Data: shear modulus and transverse speed of sound of 14 crystals of space group Cmc2_1, each value calculated in MACE with MACE-MPA-0.

| crystal | shear modulus (GPa) | transverse speed of sound (km/s) |
|---|---|---|
| Sr2YInSe5 | 20.11 | 2.002 |
| Si3SnC2 | 50.22 | 3.418 |
| AlIn2N3 | 64.19 | 3.300 |
| Sc2HfO5 | 67.44 | 3.577 |
| AlGa2N3 | 103.23 | 4.507 |
| ZrTa3Si4 | 95.51 | 3.113 |
| ScIn2N3 | 45.83 | 2.854 |
| Al2GaN3 | 106.95 | 5.067 |
| La2ZrTiO7 | 44.34 | 2.799 |
| TaNb2N5 | 63.32 | 3.025 |
| Li2SnO3 | 27.14 | 2.599 |
| Na2GeS3 | 11.36 | 2.215 |
| Mg3Se2S | 17.20 | 2.473 |
| Zn3TeO2 | 27.16 | 2.123 |

A higher shear modulus generally goes with a higher transverse speed of sound. Compare Sr2YInSe5 with Na2GeS3: the shear modulus is 20.11 GPa and 11.36 GPa, so Sr2YInSe5 has the higher shear modulus. The transverse speed of sound of Sr2YInSe5 (2.002 km/s) is nevertheless lower than that of Na2GeS3 (2.215 km/s). Averaged over the 3 crystals that contain aluminium, the transverse speed of sound is 4.291 km/s. Averaged over the others, it is 2.745 km/s.